For 15 crystals of space group Ima2, the maximum atomic spin moment, formation energy and band gap on the k-point mesh given below were calculated with PBE+U, using VASP. Gaps under 0.1 eV are given as zero.

\begin{tabular}{lrrr}
\hline
crystal & max. spin moment of an atom (μB) & formation energy (eV/atom) & gap on the k-point mesh (eV) \\
\hline
BaNa4GdSi8 & 7.0 & -0.10 & 0.00 \\
Fe2Pb2O7 & 4.2 & -1.35 & 0.00 \\
Cr2Cd2O5 & 3.0 & -1.73 & 0.44 \\
Sr2NiBiO5 & 1.8 & -2.14 & 0.00 \\
Sr2MnNiO5 & 3.6 & -2.25 & 0.00 \\
Mg2MnGaO5 & 3.9 & -2.35 & 0.82 \\
Sr2GaNiO5 & 1.6 & -2.36 & 0.00 \\
Ba2CrCoO5 & 2.6 & -2.36 & 1.02 \\
TaNbCo2O7 & 2.7 & -2.37 & 1.91 \\
Ta2CdCoO7 & 2.8 & -2.59 & 2.08 \\
MnAlAg2F7 & 4.7 & -2.67 & 1.66 \\
Sr2VCrO5 & 2.9 & -2.71 & 0.37 \\
Ca2AlCoO5 & 3.0 & -2.83 & 0.84 \\
Ca2ScCoO5 & 3.0 & -2.93 & 1.65 \\
Na2VFeF7 & 3.8 & -3.00 & 1.94 \\
\hline
\end{tabular}

The highest and lowest values of the formation energy are those of BaNa4GdSi8 (-0.10 eV/atom) and Na2VFeF7 (-3.00 eV/atom). The band gap on the k-point mesh tends to fall as the formation energy rises across the table. Cr2Cd2O5 departs from this tendency: its formation energy is higher than that of Sr2GaNiO5 (-1.73 eV/atom against -2.36 eV/atom), yet its band gap on the k-point mesh is larger (0.44 eV against 0.00 eV). MnAlAg2F7 and Sr2VCrO5 differ little in formation energy, -2.67 eV/atom compared with -2.71 eV/atom, but considerably in band gap on the k-point mesh, 1.66 eV compared with 0.37 eV.